**On the net spin moment per atom and density of states near the Fermi level of films that contain platinum**

This section turns to 11 films that contain platinum, whose net spin moment per atom and density of states near the Fermi level were computed with PBE as implemented in SIESTA and are listed in the table that follows.

<table>
<tr><th>crystal</th><th>crystal structure</th><th>film</th><th>net moment per atom (μB)</th><th>DOS within 0.2 eV of the Fermi level (states/eV per atom)</th></tr>
<tr><td>Co2PdPt(110)</td><td>Pmmm</td><td>6.5 Å</td><td>1.2</td><td>1.17</td></tr>
<tr><td>Ni3Pt(111)</td><td>–</td><td>8 Å, Pt at the surface</td><td>0.7</td><td>1.67</td></tr>
<tr><td>Ni5Pt(100)</td><td>Cmmm</td><td>7.2 Å</td><td>0.6</td><td>1.73</td></tr>
<tr><td>Ni2PdPt(110)</td><td>Pmmm</td><td>6.5 Å</td><td>0.6</td><td>1.68</td></tr>
<tr><td>NiPt(11-20)</td><td>R-3m</td><td>5.4 Å</td><td>0.6</td><td>1.88</td></tr>
<tr><td>Al3Co5Pt2(110)</td><td>–</td><td>10 Å, Pt at the surface</td><td>0.5</td><td>1.01</td></tr>
<tr><td>NiPdPt2(110)</td><td>Pmmm</td><td>8.9 Å</td><td>0.4</td><td>1.68</td></tr>
<tr><td>VPt3(100)</td><td>I4/mmm</td><td>7.7 Å</td><td>0.3</td><td>1.10</td></tr>
<tr><td>Ti2AlPt(110)</td><td>–</td><td>8 Å, Pt at the surface</td><td>0.3</td><td>1.10</td></tr>
<tr><td>Ga3CoPt2(001)</td><td>–</td><td>8 Å, Co at the surface</td><td>0.2</td><td>0.71</td></tr>
<tr><td>CoPtMo2Si2(110)</td><td>–</td><td>8 Å, Pt at the surface</td><td>0.1</td><td>0.56</td></tr>
</table>

Of all the crystals listed, Co2PdPt(110) shows the largest net spin moment per atom (1.2 μB), while the smallest net spin moment per atom belongs to CoPtMo2Si2(110) (0.1 μB). The net spin moment per atom and the density of states near the Fermi level broadly move together in this set, so that crystals with a larger net spin moment per atom mostly show a higher density of states near the Fermi level as well. The comparison between Co2PdPt(110) and Ni5Pt(100) does not fit this picture. The net spin moment per atom of Co2PdPt(110) is 1.2 μB, larger than the 0.6 μB of Ni5Pt(100), but the density of states near the Fermi level of Co2PdPt(110) is lower, at 1.17 states/eV per atom compared with 1.73 states/eV per atom.